Using FLEUR MaX-R8.1, the Fermi velocity and density of states near the Fermi level of the 20 crystals that contain nitrogen collected in this table were computed with WC. Before these calculations, the structures had been relaxed with r2SCAN.

| crystal | structure | mean Fermi velocity (×10⁵ m/s) | DOS within 0.2 eV of the Fermi level (states/eV per atom) |
|---|---|---|---|
| ZrHfN2 | P-3m1 | 4.1 | 0.368 |
| VN | rock salt | 4.4 | 0.827 |
| HfN | rock salt | 11.0 | 0.302 |
| HfCrN2 | P-3m1 | 3.9 | 0.318 |
| VN | NiAs type | 2.6 | 0.519 |
| ZrCuN2 | P3m1 | 2.4 | 0.952 |
| Ca2N | R-3m | 4.6 | 0.301 |
| ZrMoN2 | R-3m | 4.9 | 0.527 |
| ZrHfN2 | R-3m | 8.4 | 0.319 |
| HfWN2 | P3m1 | 2.2 | 0.255 |
| Ti2CN | R-3m | 5.9 | 0.333 |
| BaPbNCl | Pmm2 | 3.8 | 0.278 |
| TiNbN2 | P-6m2 | 2.4 | 0.637 |
| ZrN | rock salt | 10.2 | 0.334 |
| TiN | rock salt | 7.1 | 0.416 |
| TiMoCN | P4/mmm | 6.0 | 0.527 |
| LaHfN2 | R-3m | 6.9 | 0.278 |
| TiVCN | P4/mmm | 4.8 | 0.525 |
| InN | WC type | 3.8 | 0.200 |
| MoN | WC type | 6.3 | 0.547 |

Comparing the Fermi velocity with the density of states near the Fermi level across the table reveals no systematic trend. The lowest Fermi velocity is found for HfWN2 (2.2 ×10⁵ m/s), the highest Fermi velocity for HfN (11.0 ×10⁵ m/s). In TiN 7.1 ×10⁵ m/s, ZrN 10.2 ×10⁵ m/s, HfN 11.0 ×10⁵ m/s, only one element changes, moving down its group, and the Fermi velocity goes up with each step.